### Computed mean nearest-neighbour distance and formation energy for crystals that contain gallium

The table below collects the mean nearest-neighbour distance and formation energy for 10 crystals that contain gallium, computed with PBEsol in the unnamed code.

\begin{tabular}{lrr}
\hline
crystal & mean nearest-neighbour distance (Å) & formation energy (eV/atom) \\
\hline
K2Mg3Ga3 (R3m) & 3.06 & 0.1324 \\
Al4Ga3In (Pm) & 2.82 & 0.0682 \\
AlGa3As3N (P3m1) & 2.26 & -0.1633 \\
Li2La2GaIn11 (Fmm2) & 3.11 & -0.3170 \\
Ga3In5Pd4 (P-43m) & 2.67 & -0.3962 \\
AlGaAsP (Cm) & 2.38 & -0.4302 \\
ZnGa2Se4 (I-4) & 2.43 & -0.6191 \\
ScGa2InN4 (P3m1) & 2.00 & -0.6519 \\
Al3Ga2InN6 (Pm) & 1.92 & -0.8789 \\
AlGaCu2O4 (P2/c) & 1.87 & -1.7398 \\
\hline
\end{tabular}

Most of the time, the crystal with the larger mean nearest-neighbour distance is also the one with the higher formation energy. One exception is Li2La2GaIn11 against Al4Ga3In: Li2La2GaIn11 has the larger mean nearest-neighbour distance (3.11 Å against 2.82 Å), yet its formation energy is lower, −0.3170 eV/atom against 0.0682 eV/atom. Of all the crystals here, Li2La2GaIn11 gives the largest mean nearest-neighbour distance, 3.11 Å, and AlGaCu2O4 the smallest mean nearest-neighbour distance, 1.87 Å.

Calculations like these do not tell us whether every one of these crystals can actually be made, and some exist only on paper.